### Calculated distance to the site's neighbours and density of states near the Fermi level of point defects in crystals that contain molybdenum

The following table summarizes the distance to the site's neighbours and density of states near the Fermi level calculated for 9 point defects in crystals that contain molybdenum, where every calculation used PBEsol in the unnamed plane-wave code.

| crystal | crystal structure | defect | mean distance to neighbours (Å) | DOS within 0.4 eV of the Fermi level (states/eV per atom) |
|---|---|---|---|---|
| MgMnMo2N4 | P-3m1 | Cd-doped, cell of 32 atoms | 2.28 | 0.294 |
| Mo | bcc | Ag-doped, cell of 32 atoms | 2.78 | 0.673 |
| Ti2MoSi6 | C222 | W-doped, cell of 36 atoms | 2.65 | 0.310 |
| NbW2Mo | Pmmm | 12.5% Ta | 2.75 | 0.464 |
| Ta2Mo2CN | I-4m2 | W-doped, cell of 30 atoms | 2.14 | 0.450 |
| Fe2MoB4 | Immm | Re-doped, cell of 35 atoms | 2.37 | 0.528 |
| TiW2MoO8 | Cm | 12.5% N | 1.96 | 0.202 |
| ZrHf3Mo2N6 | R3 | Na-doped, cell of 48 atoms | 2.36 | 0.436 |
| GaMo2C | P6_3/mmc | Cd-doped, cell of 32 atoms | 2.94 | 0.572 |

The distance to the site's neighbours and the density of states near the Fermi level tend to increase together, so that crystals whose distance to the site's neighbours is larger mostly show a higher density of states near the Fermi level. This trend does not hold for every pair, however. Of W-doped Ti2MoSi6 and W-doped Ta2Mo2CN, W-doped Ti2MoSi6 has the larger distance to the site's neighbours (2.65 Å against 2.14 Å), yet its density of states near the Fermi level (0.310 states/eV per atom) is lower than that of W-doped Ta2Mo2CN (0.450 states/eV per atom).